Listed are 9 crystals with the half-Heusler structure with their elastic constant C11 and lattice parameter a, as calculated with MACE-MPA-0 in MACE.

| crystal | C11 (GPa) | a (Å) |
|---|---|---|
| LiTbPb | 85.40 | 6.66 |
| NaAlGe | 80.44 | 6.39 |
| AlAgGe | 62.99 | 6.20 |
| ScRhSe | 152.42 | 6.11 |
| ScRhS | 119.81 | 6.02 |
| PdSiAs | 117.71 | 5.99 |
| TaFeSb | 352.60 | 5.91 |
| AlCoNi | 153.72 | 5.50 |
| VCoSi | 286.46 | 5.47 |

The elastic constant C11 ranges from 62.99 GPa for AlAgGe to 352.60 GPa for TaFeSb. Crystals with a larger lattice parameter a generally have a lower elastic constant C11. The tendency does not hold for LiTbPb and AlAgGe: the lattice parameter a of LiTbPb is larger (6.66 Å against 6.20 Å), while its elastic constant C11 is higher (85.40 GPa against 62.99 GPa). A second deviation occurs between ScRhSe and PdSiAs, where the larger lattice parameter a belongs to ScRhSe (6.11 Å against 5.99 Å) but the elastic constant C11 of ScRhSe, 152.42 GPa, is higher than that of PdSiAs, 117.71 GPa. The lattice parameter a of AlCoNi (5.50 Å) is close to that of VCoSi (5.47 Å), while the elastic constant C11 is 153.72 GPa and 286.46 GPa respectively.